### Calculated ionisation energy, surface energy and minimum direct gap of films that contain lutetium

Calculated values of ionisation energy, surface energy and minimum direct gap are reported here for 9 films that contain lutetium. All calculations used PBE as implemented in VASP.

| crystal | crystal structure | film | ionisation energy (eV) | surface energy (J/m²) | minimum direct gap (eV) |
|---|---|---|---|---|---|
| CsLuS2(11-20) | R-3m | 8.1 Å | 4.180 | 0.418 | 2.4 |
| LuTiClO3(100) | C2/m | 9.5 Å | 6.159 | 0.910 | 2.6 |
| CsRbLu2Se4(010) | C2/m | 6.3 Å | 3.892 | 0.511 | 1.5 |
| LuYSe2F2(11-20) | R-3m | 6.1 Å | 4.859 | 0.725 | 2.0 |
| LuNbO4(001) | P2/c | 10.5 Å | 7.323 | 0.855 | 3.3 |
| LaLuS3(100) | P2_1/m | 20.6 Å | 5.579 | 0.584 | 2.0 |
| Lu2Si3N4O3(100) | P-42_1m | 11.4 Å | 4.720 | 2.412 | 1.4 |
| LuN(001) | rock salt | 7.1 Å | 3.269 | 1.167 | 0.4 |
| Lu2O3(0001) | P-3m1 | 11.5 Å | 6.617 | 0.745 | 4.0 |

A higher ionisation energy mostly goes with a larger minimum direct gap in this table. The tendency does not hold for LuYSe2F2(11-20) compared with CsLuS2(11-20). With ionisation energy values of 4.859 eV and 4.180 eV, their minimum direct gaps are 2.0 eV and 2.4 eV, so the minimum direct gap of LuYSe2F2(11-20) is smaller. LuNbO4(001) has the highest ionisation energy, at 7.323 eV. LuN(001) has the lowest, at 3.269 eV.